For 6 films that contain chlorine, the ionisation energy, electron affinity and minimum direct gap were calculated with r2SCAN+D3(BJ), using VASP, and are listed below. Structural relaxation was done in advance, with r2SCAN.

| crystal | crystal structure | film | ionisation energy (eV) | electron affinity (eV) | minimum direct gap (eV) |
|---|---|---|---|---|---|
| CuCl(110) | zinc blende | 9.4 Å | 5.35 | 3.888 | 1.461 |
| CaCl2(010) | Pnnm | 6.5 Å | 8.08 | 2.075 | 6.085 |
| Li2HCl(11-20) | R-3m | 8.3 Å | 5.50 | 1.351 | 4.149 |
| CsTlICl(110) | P4mm | 6.8 Å | 5.19 | 1.308 | 3.881 |
| Na3BrCl2(110) | I4/mmm | 11.4 Å | 6.84 | 1.285 | 5.597 |
| KClO3(010) | P2_1/m | 16.8 Å | 7.00 | 1.255 | 5.744 |

Of all entries, CaCl2(010) has the largest minimum direct gap (6.085 eV) and CuCl(110) the smallest minimum direct gap (1.461 eV). Across the table, the ionisation energy mostly increases with the minimum direct gap. CsTlICl(110) and CuCl(110) depart from this tendency. The minimum direct gap of CsTlICl(110) is larger (3.881 eV against 1.461 eV), but its ionisation energy is lower (5.19 eV against 5.35 eV).